### Minimum direct gap and ionisation energy of films that contain selenium: calculated values

The minimum direct gap and ionisation energy of 6 films that contain selenium are given below. These values come from calculations with PBEsol+D3(BJ) in VASP. The crystal structures were relaxed beforehand with PBEsol.

```
crystal,crystal structure,film,minimum direct gap (eV),ionisation energy (eV)
MgZnSe2(11-20),R3m,8.2 Å,2.26,6.0
CdSe(10-10),wurtzite,14.9 Å,1.01,5.7
Sb4Te3Se3(010),C2/m,4.1 Å,1.34,5.1
BaSeS3(001),P2_1/m,13.6 Å,1.02,4.9
Na2Li2TeSe(11-20),R3m,9.4 Å,2.24,4.5
K4TeSe(11-20),R-3m,8.3 Å,1.73,3.8
```

Sorting by the ionisation energy does not put the minimum direct gap in any clear order. The two quantities appear unrelated here. The ionisation energy ranges from 3.8 eV for K4TeSe(11-20) to 6.0 eV for MgZnSe2(11-20). So MgZnSe2(11-20) has the highest value, and K4TeSe(11-20) has the lowest. Of the crystals in the table, 3 contain tellurium. Their average ionisation energy is 4.5 eV. For the remaining crystals the average is 5.5 eV.